# Mean nearest-neighbour distance and density of states near the Fermi level computed for crystals of space group R-3m

This table contains calculated values of mean nearest-neighbour distance and density of states near the Fermi level for 13 crystals of space group R-3m. The calculations used PBE and were carried out in Quantum ESPRESSO.

```
crystal    mean nearest-neighbour distance (Å)  DOS within 0.2 eV of the Fermi level (states/eV per atom)
Hf4NbC5                                 2.2984                                                      0.231
SiSn                                    2.5713                                                      0.232
ZnAu4                                   2.8098                                                      0.302
Mg2ZnAu3                                2.7487                                                      0.354
Hf2Ti3N5                                2.1764                                                      0.395
ZrTi4N5                                 2.1463                                                      0.424
PdPtSi4                                 2.5185                                                      0.458
Cu3Pt2                                  2.5859                                                      0.482
InNi                                    2.6894                                                      0.526
Al3Ni2                                  2.5012                                                      0.633
TaAl4Co                                 2.5071                                                      0.652
Al2Co3Cu3                               2.4527                                                      0.883
Y2C                                     2.4786                                                      0.912
```

Density of states near the Fermi level ranges from 0.231 states/eV per atom for Hf4NbC5 to 0.912 states/eV per atom for Y2C. In this set of crystals, density of states near the Fermi level shows no clear dependence on mean nearest-neighbour distance. The 3 crystals that contain aluminium have a mean density of states near the Fermi level of 0.723 states/eV per atom. The others have a mean of 0.432 states/eV per atom.